**Calculated elastic constant C44 and shear modulus of crystals of two elements**

Each row of the table belongs to one of 13 crystals of two elements and gives elastic constant C44 and shear modulus, calculated with PET-MAD-S 1.6 in UPET.

| crystal | C44 (GPa) | shear modulus (GPa) |
|---|---|---|
| Hg3Bi2 (Pn-3m) | 2.1 | 2.20 |
| GePb3 (P-4m2) | 18.3 | 14.36 |
| CuO (zinc blende) | 39.1 | 16.59 |
| YTe (rock salt) | 3.5 | 16.85 |
| Ge2Pb (P-6m2) | 17.6 | 22.00 |
| Ag3Au (P4/mmm) | 39.8 | 28.18 |
| ZrV2 (cubic Laves) | 22.6 | 29.88 |
| NbGe (rock salt) | 7.5 | 38.45 |
| Si3Sn (P-4m2) | 52.1 | 41.56 |
| TiRu2 (I4_1/amd) | 84.3 | 43.97 |
| BeAu (P2_13) | 55.5 | 53.11 |
| MgS (rock salt) | 56.8 | 55.43 |
| NbRu11 (R32) | 113.4 | 125.98 |

- With 125.98 GPa, NbRu11 has the highest shear modulus in the table, while Hg3Bi2 has the lowest, 2.20 GPa.
- In most cases, the elastic constant C44 is higher where the shear modulus is higher.
- Against the trend, the elastic constant C44 of NbGe (7.5 GPa) is lower than that of CuO (39.1 GPa), even though the shear modulus of NbGe is higher, 38.45 GPa against 16.59 GPa.
- The same kind of exception occurs for YTe against GePb3. With 16.85 GPa, YTe has the higher shear modulus of the two (14.36 GPa for GePb3), while its elastic constant C44 of 3.5 GPa is lower than the 18.3 GPa of GePb3.